The table below lists the bulk modulus, formation energy and Young's modulus of 10 crystals that contain tantalum, calculated with PET-OMat-S in UPET 0.3.1.

```
crystal             bulk modulus (GPa)  formation energy (eV/atom)  Young's modulus (GPa)
TaV5N6 (P-6m2)                     345                       -1.19                 592.14
Ta4W2CN5 (Pm)                      320                       -0.80                 419.44
HfTaNb2N4 (P-6m2)                  315                       -1.25                 415.62
Ta2WCN2 (Pm)                       311                       -0.62                 412.90
Ta2W2Mo3 (C2/m)                    247                       -0.09                 253.89
TaSi5SnC5 (P3)                     167                        0.38                 243.89
Ta2VMoP4 (Pm)                      165                       -0.73                 240.30
Ta2Co4Si3Ge (Amm2)                 198                       -0.39                 211.08
TaNbGa6 (Cmme)                     124                       -0.23                 192.11
TaNbSb2As2 (Cm)                    105                       -0.28                 166.48
```

Crystals with a higher bulk modulus tend to have a higher Young's modulus as well. Compare Ta2Co4Si3Ge and TaSi5SnC5: the bulk modulus is 198 GPa for Ta2Co4Si3Ge and 167 GPa for TaSi5SnC5, so Ta2Co4Si3Ge has the higher bulk modulus. Its Young's modulus, however, is lower: 211.08 GPa against 243.89 GPa.